# Surface energy and mean nearest-neighbour distance calculated for films that contain germanium

Listed below are the surface energy and mean nearest-neighbour distance of 7 films that contain germanium. The values were calculated with UPET 0.3.1 at the PET-OMat-S level.

| crystal | crystal structure | film | surface energy (J/m²) | mean nearest-neighbour distance (Å) |
|---|---|---|---|---|
| SiGeO4(100) | P-42_1m | 4.4 Å | 0.2 | 1.680 |
| Ge2N2O(010) | Cmc2_1 | 8.7 Å | 1.5 | 1.785 |
| GeO2(110) | rutile | 9.4 Å | 0.9 | 1.871 |
| Si3Ge2C(11-20) | P3m1 | 9.1 Å | 0.5 | 2.148 |
| CoIrSiGe(001) | P2_1 | 9.4 Å | 1.7 | 2.347 |
| NiPdSiGe(010) | Pmn2_1 | 11.4 Å | 1.2 | 2.382 |
| GeSn(010) | Fmmm | 8.2 Å | 0.4 | 2.734 |

Among the crystals listed, CoIrSiGe(001) exhibits the highest surface energy, at 1.7 J/m², while SiGeO4(100) exhibits the lowest, at 0.2 J/m². For the crystals considered here, mean nearest-neighbour distance and surface energy vary largely independently of each other.